This table holds calculated mean nearest-neighbour distance and work function for 8 films with (0001) faces. The method was PBEsol, run in SIESTA 5.4.2.

```
crystal          crystal structure                     film  mean nearest-neighbour distance (Å)  work function (eV)
Ca2La3(0001)                     –  15 Å, Ca at the surface                                3.658                 1.8
Mg(0001)                      R-3m                   13.0 Å                                3.161                 3.3
Mg9In6Sn5(0001)                  –  13 Å, In at the surface                                3.083                 3.8
HfSn2(0001)                      –  13 Å, Sn at the surface                                2.953                 3.9
Hf5Ga4Sn6(0001)                  –  13 Å, Ga at the surface                                2.858                 3.6
Mg7In2Au3(0001)                  –  13 Å, In at the surface                                2.775                 4.1
Te5Se2(0001)                     –  14 Å, Se at the surface                                2.734                 5.1
Co2Ag(0001)                      –   7 Å, Co at the surface                                2.654                 4.5
```

The work function ranges from 1.8 eV for Ca2La3(0001) to 5.1 eV for Te5Se2(0001). Where the mean nearest-neighbour distance is larger, the work function is mostly smaller. Mg9In6Sn5(0001) and Hf5Ga4Sn6(0001) break the tendency. With 3.083 Å, the mean nearest-neighbour distance of Mg9In6Sn5(0001) is larger than the 2.858 Å of Hf5Ga4Sn6(0001). Its work function, 3.8 eV, is larger than the 3.6 eV of Hf5Ga4Sn6(0001).